The table below lists the band gap and surface energy of 8 films that contain thallium, calculated with LDA in GPAW.

\begin{tabular}{lrrrr}
\hline
crystal & crystal structure & film & band gap (eV) & surface energy (J/m²) \\
\hline
GaTlSe2(100) & I4/mcm & 7.8 Å & 0.732 & 0.28 \\
TlSe(101) & I4/mcm & 10.3 Å & 0.507 & 0.44 \\
TlBiTeSe(11-20) & R3m & 8.7 Å & 0.733 & 0.43 \\
Tl3Pb(0001) & P6\_3/mmc & 11.2 Å & 0.000 & 0.43 \\
InTlTe2(101) & I4/mcm & 10.7 Å & 0.420 & 0.49 \\
TlPb(11-20) & R-3m & 10.3 Å & 0.000 & 0.49 \\
InTlSe2(101) & I4/mcm & 7.6 Å & 1.119 & 0.58 \\
Li5InTl(11-20) & R3m & 9.1 Å & 0.000 & 0.74 \\
\hline
\end{tabular}

At 0.74 J/m², Li5InTl(11-20) has the highest surface energy in the table, and GaTlSe2(100), at 0.28 J/m², has the lowest. No clear relation between the surface energy and the band gap is apparent in this table.